### Band gap, mean nearest-neighbour distance and minimum optical phonon frequency across crystals of space group P-4m2

The table below has 8 crystals of space group P-4m2 in it. The columns are band gap, mean nearest-neighbour distance and minimum optical phonon frequency. None of it is measured. It all comes from PBE+D3(BJ) runs in GPAW.

| crystal | band gap (eV) | mean nearest-neighbour distance (Å) | min. optical phonon at Γ (cm⁻¹) |
|---|---|---|---|
| GaAlP2 | 1.6 | 2.3650 | 116 |
| GaAlAs2 | 1.1 | 2.4588 | 81 |
| InBN2 | 0.8 | 1.7787 | 244 |
| Al2SbP | 0.6 | 2.4643 | 92 |
| GaAlSb2 | 0.5 | 2.6564 | 55 |
| InCuSe2 | 0.0 | 2.4656 | 47 |
| AlGaBi2 | 0.0 | 2.7483 | 32 |
| In2SbP | 0.0 | 2.6427 | 45 |

Put the mean nearest-neighbour distance next to the minimum optical phonon frequency. Mostly, when one goes up, the other goes down. Here's an exception. The mean nearest-neighbour distance of Al2SbP, 2.4643 Å, is larger than the 2.4588 Å of GaAlAs2. Even so, the minimum optical phonon frequency of Al2SbP is higher: 92 cm⁻¹, where GaAlAs2 has 81 cm⁻¹. The mean nearest-neighbour distance runs from 1.7787 Å for InBN2 up to 2.7483 Å for AlGaBi2. Follow one element down its group: GaAlP2 2.3650 Å, GaAlAs2 2.4588 Å, GaAlSb2 2.6564 Å. The mean nearest-neighbour distance increases at every step.